Using the unnamed code with PBE, the degrees of spin polarisation near the Fermi level were computed for 11 crystals of three elements. The table below summarises the results. Unlike the other columns, the mean atomic mass was taken from the formula rather than calculated.

```
crystal           structure  mean atomic mass (u)  degree of spin polarisation (%)
VWSe4                  Cmmm                 91.78                            15.50
Mn3CoTe4               C2/m                 91.77                            29.13
Mn3CrTe4               C2/m                 90.90                            68.82
Co3Ni2Ru5              Cmmm                 79.95                             4.69
DyAgO2             I4_1/amd                 75.59                            96.95
NdAgO2             I4_1/amd                 71.03                            90.67
Nd2CuO4              I4/mmm                 59.43                            94.98
Fe2Co2Ni               I4mm                 57.65                            49.48
Fe5Co2Ni3            P4/mmm                 57.32                            61.36
BaRuO3     cubic perovskite                 57.28                             5.97
CaRuO3     cubic perovskite                 37.83                             9.62
```

No crystal in the table exceeded DyAgO2 in degree of spin polarisation near the Fermi level (96.95 %), and none fell below Co3Ni2Ru5 (4.69 %). Across these crystals, the mean atomic mass varied without any evident pattern with respect to the degree of spin polarisation near the Fermi level. Averaged over the 3 crystals that contain ruthenium, the degree of spin polarisation near the Fermi level was 6.76 %, and over the remaining ones 63.36 %.